Table of band gap, mean nearest-neighbour distance and lattice parameter c for crystals of space group Cmc2_1 that contain sulfur

The following 7 crystals of space group Cmc2_1 that contain sulfur were calculated with LDA. The program was CP2K 2026.2. The table shows their band gap, mean nearest-neighbour distance and lattice parameter c.

```
crystal	band gap (eV)	mean nearest-neighbour distance (Å)	c (Å)
Cd3TeS2	0.82	2.5621	6.945
ZnCd2S3	1.21	2.3712	6.495
Zn2CdS3	1.60	2.3357	6.317
In2S3	1.04	2.4690	6.309
GaInSeS2	1.23	2.3450	6.161
GaInS3	1.55	2.3194	6.098
Cu2SiS3	1.19	2.1522	5.966
```

The mean nearest-neighbour distance and the lattice parameter c tend to rise together. Where the mean nearest-neighbour distance is larger, the lattice parameter c is mostly larger too. Compare In2S3 and ZnCd2S3. The mean nearest-neighbour distance of In2S3 is larger, at 2.4690 Å against 2.3712 Å. Yet its lattice parameter c is smaller: 6.309 Å against 6.495 Å.